### Calculated work function and density of states near the Fermi level of films with (11-20) faces that contain phosphorus

For 7 films with (11-20) faces that contain phosphorus, work function and density of states near the Fermi level were calculated with LDA using GPAW 26.7.0. The results are given below. The crystal structures were relaxed with PBEsol beforehand.

\begin{tabular}{lrrrr}
\hline
crystal & crystal structure & film & work function (eV) & DOS within 0.2 eV of the Fermi level (states/eV per atom) \\
\hline
BeGeAsP(11-20) & R3m & 5.6 Å & 5.5 & 0.3 \\
CdGeP2(11-20) & R3m & 6.0 Å & 5.3 & 0.4 \\
CdGeAsP(11-20) & R3m & 6.2 Å & 5.2 & 0.3 \\
WP(11-20) & WC type & 4.8 Å & 4.8 & 0.3 \\
In2AsP(11-20) & R-3m & 9.8 Å & 4.7 & 0.6 \\
Hf2AsP(11-20) & P6\_3/mmc & 9.2 Å & 4.2 & 0.5 \\
SrMn2P2(11-20) & P-3m1 & 7.5 Å & 3.5 & 0.7 \\
\hline
\end{tabular}

Separating the 3 crystals that contain germanium from the others gives mean densities of states near the Fermi level of 0.3 states/eV per atom and 0.5 states/eV per atom, respectively. The data show a tendency for work function to decrease as density of states near the Fermi level increases: entries with a higher density of states near the Fermi level mostly have a smaller work function. The tendency does not hold for CdGeP2(11-20) compared with WP(11-20). With density of states near the Fermi level values of 0.4 states/eV per atom and 0.3 states/eV per atom, their work functions are 5.3 eV and 4.8 eV, so the work function of CdGeP2(11-20) is larger.